Maximum zone-centre phonon frequency without LO shift, minimum optical phonon frequency, mean nearest-neighbour distance and shear modulus for a set of crystals of space group P2_1/m that contain silicon

The data set covers 12 crystals of space group P2_1/m that contain silicon. For each of them it gives the maximum zone-centre phonon frequency without LO shift, minimum optical phonon frequency, mean nearest-neighbour distance and shear modulus, calculated with PET-OMat-S using UPET 0.3.1.

```
crystal	max. phonon at Γ, no LO shift (cm⁻¹)	min. optical phonon at Γ (cm⁻¹)	mean nearest-neighbour distance (Å)	shear modulus (GPa)
WMoSi4	428	147.88	2.6051	160.29
MoSiGe	407	110.47	2.5557	104.95
ZrTaSi2	413	111.96	2.5590	99.09
ZrNbSi2	417	147.06	2.5605	96.56
ZrHfSi2	389	114.74	2.5982	88.81
PdRuSi2	409	106.41	2.4349	81.95
NiRuSiGe	404	103.37	2.3819	69.40
PdPtSi2	386	45.08	2.4394	64.71
Si2PbN4	981	47.71	1.7927	59.42
Ni3PdSi4	415	96.83	2.3115	57.03
VPt2Si	390	66.14	2.4627	41.63
PdPt2Si	383	54.96	2.4843	33.10
```

At the top end of the shear modulus range stands WMoSi4 with 160.29 GPa. The bottom end is PdPt2Si with 33.10 GPa. Sorting by minimum optical phonon frequency brings out a trend: the shear modulus is mostly higher where the minimum optical phonon frequency is higher, even if not in every case. One exception is VPt2Si: its minimum optical phonon frequency is higher than that of PdPtSi2 (66.14 cm⁻¹ against 45.08 cm⁻¹), yet its shear modulus is lower, at 41.63 GPa against 64.71 GPa. A mean shear modulus of 46.48 GPa is found for the 3 crystals that contain platinum, and one of 90.83 GPa for all others.